### Calculated density of states near the Fermi level, distance to the site's neighbours and change in volume per atom of point defects in crystals that contain aluminium

Scope: 17 point defects in crystals that contain aluminium. Quantities: density of states near the Fermi level, distance to the site's neighbours and change in volume per atom. Method: LDA, run in VASP 6.6.1.

| crystal | crystal structure | defect | DOS within 0.4 eV of the Fermi level (states/eV per atom) | mean distance to neighbours (Å) | change in volume (%) |
|---|---|---|---|---|---|
| MgAl2Ir | Heusler | Ni-doped, cell of 32 atoms | 0.30 | 2.507 | -1.28 |
| Al6NiRu | P-6m2 | Mn-doped, cell of 32 atoms | 0.32 | 2.564 | -0.90 |
| ZrHf2Al | Pmm2 | Ta-doped, cell of 32 atoms | 0.89 | 2.996 | -0.63 |
| Al2Cu | CdI2 type | 5.56% Zn | 0.27 | 2.720 | -0.53 |
| Ta3AlC2 | P6_3/mmc | Si-doped, cell of 48 atoms | 0.22 | 2.918 | -0.45 |
| Ti4AlGeC2 | P-6m2 | Si-doped, cell of 32 atoms | 0.39 | 2.855 | -0.35 |
| Al4CuRu | R-3m | 6.25% Zn | 0.39 | 2.728 | -0.24 |
| Al6Co | R-3m | Ga-doped, cell of 28 atoms | 0.50 | 2.411 | -0.07 |
| AlCu | C2/m | 10% Ga | 0.21 | 2.643 | -0.01 |
| AlRh3 | P6_3/mmc | Ga-doped, cell of 24 atoms | 0.94 | 2.659 | 0.07 |
| Al3Ir | P6_3/mmc | 16.7% Ga | 0.25 | 2.739 | 0.13 |
| MgAl2InSi2 | Pmn2_1 | Ge-doped, cell of 24 atoms | 0.34 | 2.799 | 0.62 |
| SrAlAg2Sb | I4mm | Ba-doped, cell of 25 atoms | 0.30 | 3.531 | 1.22 |
| TiNb3Al2C2 | P3m1 | P-doped, cell of 32 atoms | 0.40 | 2.297 | 2.61 |
| Al8Co3Ni4Rh | P4/mmm | 12.5% Cd | 0.51 | 2.794 | 2.99 |
| TiAlRu2 | P4/mmm | 25% Ag | 0.37 | 2.663 | 3.55 |
| NbCrAlC | P6_3mc | Ge-doped, cell of 32 atoms | 0.63 | 2.391 | 3.86 |

The data give no clear link between the distance to the site's neighbours and the density of states near the Fermi level. The distance to the site's neighbours is largest for Ba-doped SrAlAg2Sb, at 3.531 Å, and smallest for P-doped TiNb3Al2C2, at 2.297 Å.